Table of maximum zone-centre phonon frequency without LO shift and minimum optical phonon frequency for crystals of space group C2 that contain oxygen

The table below lists the maximum zone-centre phonon frequency without LO shift and minimum optical phonon frequency I have calculated so far for 15 crystals of space group C2 that contain oxygen, using SevenNet-l3i5 in SevenNet.

| crystal | max. phonon at Γ, no LO shift (cm⁻¹) | min. optical phonon at Γ (cm⁻¹) |
|---|---|---|
| SiC3O8 | 1232 | 86.02 |
| Si3GeO8 | 1153 | 45.99 |
| Si3SnO8 | 1152 | 59.62 |
| TiSiO4 | 1139 | -27.37 |
| SiGeO4 | 1124 | 35.30 |
| TiC2O6 | 1097 | 82.27 |
| ScGaSi2O7 | 1091 | 141.69 |
| Al3SbAs2O12 | 952 | 42.15 |
| Li6TaNbO16 | 945 | -57.44 |
| Al3BiAs2O12 | 945 | 37.91 |
| K6TaNbO16 | 940 | 41.75 |
| V2MnNiO7 | 841 | 88.38 |
| MgHfTa2O8 | 808 | 71.66 |
| Zr3Hf3Ti2O16 | 756 | 53.80 |
| Li4YVO6 | 690 | 65.93 |

Knowing the maximum zone-centre phonon frequency without LO shift of a crystal here tells me little about its minimum optical phonon frequency. The minimum optical phonon frequency ranges from -57.44 cm⁻¹ for Li6TaNbO16 to 141.69 cm⁻¹ for ScGaSi2O7.

Negative numbers in this phonon table stand for imaginary frequencies. Each one tells me that the structure, as given, is not stable. I should add that these calculations say nothing about whether every one of these crystals can be made. Some exist only on paper.